Below are the lattice parameter a and elastic constant C12 of 10 crystals of space group P4_2/mnm that contain oxygen. Every value was computed with PBE using the unnamed plane-wave code.

```
crystal  a (Å)  C12 (GPa)
SnO2      4.83      140.4
GeO2      4.49      140.7
In2MoO6   4.88      142.5
Ga2MoO6   4.64      155.8
SiO2      4.24      161.8
ZrO2      4.90      166.0
TiO2      4.64      168.6
Al2MoO6   4.54      170.8
MoO2      4.67      207.0
NbO2      4.97      231.8
```

The elastic constant C12 is highest for NbO2 and lowest for SnO2, at 231.8 GPa and 140.4 GPa respectively. Knowing the elastic constant C12 of a crystal in this table tells one little about its lattice parameter a. Replacing one element by the one below it in its group gives the series SiO2 161.8 GPa, GeO2 140.7 GPa, SnO2 140.4 GPa, and the elastic constant C12 drops each time.